The values in the table are not measured but calculated: mean nearest-neighbour distance, lattice parameter b and formation energy for 19 crystals of space group Cmmm that contain boron, obtained with SevenNet-l3i5 in SevenNet 0.13.0.

| crystal | mean nearest-neighbour distance (Å) | b (Å) | formation energy (eV/atom) |
|---|---|---|---|
| AlCu2B2 | 2.01 | 10.13 | 0.105 |
| Mn2InB2 | 2.10 | 12.62 | −0.210 |
| AlRe2B2 | 2.14 | 12.30 | −0.226 |
| MgMn2B2 | 2.06 | 12.20 | −0.285 |
| RuWMoB2 | 2.16 | 8.33 | −0.313 |
| LuGaB4 | 1.97 | 9.30 | −0.337 |
| Mn2GaB2 | 2.02 | 10.99 | −0.397 |
| CoWMoB2 | 2.11 | 7.97 | −0.405 |
| FeWMoB2 | 2.13 | 8.10 | −0.415 |
| AlFe2B2 | 2.01 | 11.04 | −0.442 |
| MnWMoB2 | 2.16 | 8.18 | −0.451 |
| Sc2InBN4 | 2.03 | 9.65 | −0.482 |
| UOsB4 | 1.98 | 9.42 | −0.501 |
| LuAlB4 | 1.97 | 9.27 | −0.508 |
| Cr2AlB2 | 2.03 | 11.06 | −0.514 |
| UWB4 | 2.00 | 9.40 | −0.521 |
| UReB4 | 1.98 | 9.34 | −0.534 |
| URuB4 | 1.98 | 9.40 | −0.539 |
| Hf2AlB2 | 2.24 | 12.06 | −0.765 |

Of the crystals in the table, Mn2InB2 has the largest lattice parameter b, 12.62 Å, and CoWMoB2 the smallest, 7.97 Å. For this set, the formation energy and the lattice parameter b appear to be unrelated. Of the crystals in the table, 4 contain molybdenum. Their mean lattice parameter b is 8.14 Å, compared with 10.55 Å for all the others.